Table of maximum shift of a host atom and defect formation energy for nitrogen interstitials

The table lists maximum shift of a host atom and defect formation energy for 9 nitrogen interstitials, calculated with PBEsol in Quantum ESPRESSO.

\begin{tabular}{lrrrr}
\hline
crystal & crystal structure & defect & max. shift of a host atom (Å) & defect formation energy (eV) \\
\hline
Mg & fcc & N interstitial, cell of 28 atoms & 0.071 & -1.32 \\
Si3N4 & P6\_3/m & N interstitial, cell of 29 atoms & 0.529 & 7.16 \\
Al2GaN3 & P-3m1 & N interstitial, cell of 25 atoms & 0.579 & 4.86 \\
Ti2N & P4\_2/mnm & N interstitial, cell of 25 atoms & 0.075 & 2.71 \\
Au2P3 & C2/m & N interstitial, cell of 31 atoms & 0.465 & 1.47 \\
Al5Ni2 & P6\_3/mmc & N interstitial, cell of 29 atoms & 0.092 & -0.54 \\
VMoN2 & P-6m2 & N interstitial, cell of 33 atoms & 0.605 & 3.07 \\
Hf & hcp & N interstitial, cell of 37 atoms & 0.024 & -4.30 \\
AuPt & R-3m & N interstitial, cell of 33 atoms & 0.236 & 2.10 \\
\hline
\end{tabular}

- In most pairs, the crystal with the higher defect formation energy also has the larger maximum shift of a host atom.
- The N interstitial in Si3N4 and the N interstitial in VMoN2 go against this. The defect formation energy is 7.16 eV for the N interstitial in Si3N4 and 3.07 eV for the N interstitial in VMoN2, while the maximum shift of a host atom is 0.529 Å for the N interstitial in Si3N4 and 0.605 Å for the N interstitial in VMoN2, so the N interstitial in Si3N4 has the smaller maximum shift of a host atom despite its higher defect formation energy.
- Of all entries, the N interstitial in VMoN2 has the largest maximum shift of a host atom (0.605 Å) and the N interstitial in Hf the smallest maximum shift of a host atom (0.024 Å).
- Of the crystals in the table, 4 contain nitrogen. Their mean maximum shift of a host atom is 0.447 Å, and that of the others is 0.178 Å.

Here the defects carry no charge, and their energies refer to exchange of atoms with the pure elements.